Table of calculated outward shift of the neighbours and maximum gap near the Fermi level for point defects in crystals that contain selenium

The following table contains 9 point defects in crystals that contain selenium. For each, the outward shift of the neighbours and maximum gap near the Fermi level were computed with r2SCAN in the unnamed plane-wave code.

| crystal | crystal structure | defect | mean outward shift of neighbours (Å) | max. gap near the Fermi level (eV) |
|---|---|---|---|---|
| Ge2SnTe2Se | Cm | Te vacancy (site 2 of 2), cell of 23 atoms | -0.47 | 0.354 |
| MgSn2Pb2Se5 | Imm2 | Se-on-Pb antisite (site 2 of 2), cell of 30 atoms | 0.06 | 0.470 |
| In5AgSe4S4 | P-42m | S-on-Se antisite, cell of 28 atoms | -0.04 | 0.654 |
| TaNbWSe4S2 | – | S vacancy (next to 2 Ta and 1 W), sheet, cell of 26 atoms | -0.06 | 0.962 |
| InCuSiSe4 | I-4 | Si vacancy, cell of 34 atoms | -0.49 | 1.073 |
| Mg2Zn4Te5Se | P3m1 | Zn-on-Mg antisite (site 1 of 2), cell of 36 atoms | -0.11 | 1.305 |
| Zn2Cd3Se2S3 | R3m | Se vacancy (next to 3 Cd and 1 Zn), cell of 29 atoms | -0.36 | 1.517 |
| Zn3CdSeS3 | Cm | Zn-on-Cd antisite, +1.6% biaxial strain in the (001) plane, cell of 32 atoms | -0.14 | 1.967 |
| Zn4SeS3 | Amm2 | Zn vacancy (next to 2 S and 2 Se), cell of 47 atoms | -0.13 | 2.278 |

The maximum gap near the Fermi level and the outward shift of the neighbours do not appear to be related in any systematic way here. At the two ends of the range in maximum gap near the Fermi level are the Te vacancy in Ge2SnTe2Se, with 0.354 eV, and the Zn vacancy in Zn4SeS3, with 2.278 eV. Dividing the table into the 4 crystals that contain zinc and the remainder gives mean maximum gaps near the Fermi level of 1.767 eV and 0.703 eV, respectively.